**Results for bismuth-doped crystals: change in volume per atom, substitution energy and distance to the site's neighbours**

The 14 bismuth-doped crystals in the table below were calculated with PET-OMat-S in UPET, and for each we give the change in volume per atom, substitution energy and distance to the site's neighbours.

| crystal | crystal structure | defect | change in volume (%) | substitution energy (eV) | mean distance to neighbours (Å) |
|---|---|---|---|---|---|
| Ti3MoCN3 | Amm2 | Bi-doped, cell of 32 atoms | 4.337 | 5.35 | 2.34 |
| Pb4Se3S | R-3m | Bi-doped, cell of 32 atoms | 1.101 | 2.05 | 3.16 |
| Ag2O3 | Fdd2 | Bi-doped, cell of 30 atoms | 2.195 | -2.87 | 2.23 |
| Mg3Pb3SeS5 | P3m1 | Bi-doped, cell of 48 atoms | -0.192 | 0.78 | 2.93 |
| TiSi2 | Fddd | Bi-doped, cell of 36 atoms | 4.583 | 5.85 | 2.95 |
| CsCaCl3 | Cmmm | Bi-doped, −1.5% biaxial strain in the (110) plane, cell of 30 atoms | 2.257 | 5.93 | 2.84 |
| Ta2NbN3 | P-6 | Bi-doped, cell of 36 atoms | 1.845 | 5.25 | 2.28 |
| Mg2ZnO3 | P-3m1 | Bi-doped, cell of 48 atoms | 4.731 | 7.08 | 2.32 |
| Hf2SiC | Pmn2_1 | Bi-doped, cell of 32 atoms | 2.893 | 0.98 | 3.03 |
| Si2Ge3Sn | I-4m2 | Bi-doped, cell of 30 atoms | 1.178 | 0.76 | 2.75 |
| TaNbVN3 | R3 | Bi-doped, cell of 24 atoms | 4.153 | 6.88 | 2.41 |
| CdGeAs2 | I-42d | Bi-doped, cell of 40 atoms | 2.154 | 0.96 | 2.79 |
| HfTi3N4 | Cmmm | Bi-doped, cell of 32 atoms | 4.426 | 8.03 | 2.36 |
| Zn3SeS2 | P3m1 | Bi-doped, cell of 24 atoms | 2.831 | 2.98 | 2.64 |

Crystals with a larger change in volume per atom mostly show a higher substitution energy too, although not every pair need follow this. Bi-doped Ag2O3 and Bi-doped Pb4Se3S run against this pattern. Bi-doped Ag2O3 has the larger change in volume per atom (2.195 % vs. 1.101 %), and still its substitution energy, -2.87 eV, is lower than the 2.05 eV found for Bi-doped Pb4Se3S. Another case runs against the tendency as well. Although the change in volume per atom of Bi-doped Hf2SiC (2.893 %) is larger than that of Bi-doped Ta2NbN3 (1.845 %), the substitution energy of Bi-doped Hf2SiC is lower than that of Bi-doped Ta2NbN3, with 0.98 eV against 5.25 eV.

All defects are neutral, and their energies refer to atoms exchanged with the pure elements.